### Numerical experiment: density of states near the Fermi level and work function of films with (010) faces

In this experiment 10 films with (010) faces were calculated with r2SCAN in VASP, and their density of states near the Fermi level and work function are set out below. No relaxation was performed at this stage. The structures had already been relaxed with PBEsol.

```
crystal       crystal structure                    film  DOS within 0.2 eV of the Fermi level (states/eV per atom)  work function (eV)
PtIr(010)                     –  8 Å, Ir at the surface                                                       1.28                5.61
Ta2WMo2(010)               Fmmm                   6.9 Å                                                       0.92                4.81
TiTaSi2(010)              P-6m2                   4.4 Å                                                       0.84                3.46
NiAs2(010)                 Pnnm                   5.8 Å                                                       0.75                4.75
Pd7Se2(010)              P2_1/c                   8.0 Å                                                       0.61                4.97
IrTe2(010)                 C2/m                   4.0 Å                                                       0.58                4.48
InAgBi(010)                Imm2                  10.6 Å                                                       0.53                4.20
CuSe2(010)                 Pnnm                   6.1 Å                                                       0.50                5.31
Al2CoNi(010)             Pmc2_1                   4.9 Å                                                       0.45                3.74
PtIrSi2(010)             P2_1/m                   5.3 Å                                                       0.40                4.89
```

No crystal in the table exceeds PtIr(010) in work function (5.61 eV), and none falls below TiTaSi2(010) (3.46 eV). Ordering the crystals by density of states near the Fermi level does not bring the work function into any recognisable order.